### A computational survey of maximum atomic spin moment and band gap on the k-point mesh in crystals that contain chromium

The maximum atomic spin moment and band gap on the k-point mesh of 9 crystals that contain chromium were determined by r2SCAN calculations in VASP 6.6.1 and are presented below. Structural relaxation preceded the present calculations and was carried out with PBE+U. Zero stands for any gap under 0.1 eV. The present calculations do not address whether each of these crystals can be prepared, and certain of them are purely hypothetical.

```
crystal,structure,max. spin moment of an atom (μB),gap on the k-point mesh (eV)
MnCrSb2O6,R3,3.91,0.00
Li3CrP2O8,C2/m,2.89,2.33
NaCrP2O7,P2_1,2.87,2.47
RbCrSiO4,Cc,2.76,1.24
Zn3CrAlO6,R3m,2.97,2.00
Rb2K2Cr2O5,P2_1/c,2.90,0.13
MnCr2As2O10,Fddd,4.62,0.00
Cr3Tl2Se6O18,P1,3.61,0.00
MgMn7Cr4O16,C2,4.46,0.95
```

With some exceptions, the crystals with a larger band gap on the k-point mesh show a smaller maximum atomic spin moment. A counterexample is given by Li3CrP2O8 and RbCrSiO4. With a band gap on the k-point mesh of 2.33 eV, Li3CrP2O8 exceeds RbCrSiO4 (1.24 eV) in this respect, but its maximum atomic spin moment, 2.89 μB, is larger than the 2.76 μB found for RbCrSiO4.